Results for crystals of space group Imm2: mean nearest-neighbour distance, density and formation energy

For 10 crystals of space group Imm2, the mean nearest-neighbour distance, density and formation energy were calculated with r2SCAN, using VASP 6.6.1. The values are collected below.

<table>
<tr><th>crystal</th><th>mean nearest-neighbour distance (Å)</th><th>density (g/cm³)</th><th>formation energy (eV/atom)</th></tr>
<tr><td>Si7Ge3Sn4</td><td>2.4745</td><td>4.309</td><td>0.12</td></tr>
<tr><td>Si7GeSn2</td><td>2.4281</td><td>3.663</td><td>0.11</td></tr>
<tr><td>Ge9Pb</td><td>2.4815</td><td>5.856</td><td>0.07</td></tr>
<tr><td>Si4SnC5</td><td>1.9041</td><td>4.275</td><td>-0.09</td></tr>
<tr><td>GeSb2Te2Se2</td><td>2.6918</td><td>5.750</td><td>-0.09</td></tr>
<tr><td>Cu2SnTe3</td><td>2.6093</td><td>6.059</td><td>-0.18</td></tr>
<tr><td>Si4GeC5</td><td>1.8893</td><td>3.827</td><td>-0.22</td></tr>
<tr><td>GaIn4As5</td><td>2.5694</td><td>5.500</td><td>-0.40</td></tr>
<tr><td>In2Se2S</td><td>2.4938</td><td>4.805</td><td>-0.69</td></tr>
<tr><td>MgSc2SnO6</td><td>2.0175</td><td>4.550</td><td>-2.93</td></tr>
</table>

Knowing the density of a crystal in this set says little about its formation energy. Taking only the 5 crystals that contain germanium, the mean formation energy comes to 0.00 eV/atom, against -0.86 eV/atom for the remaining ones.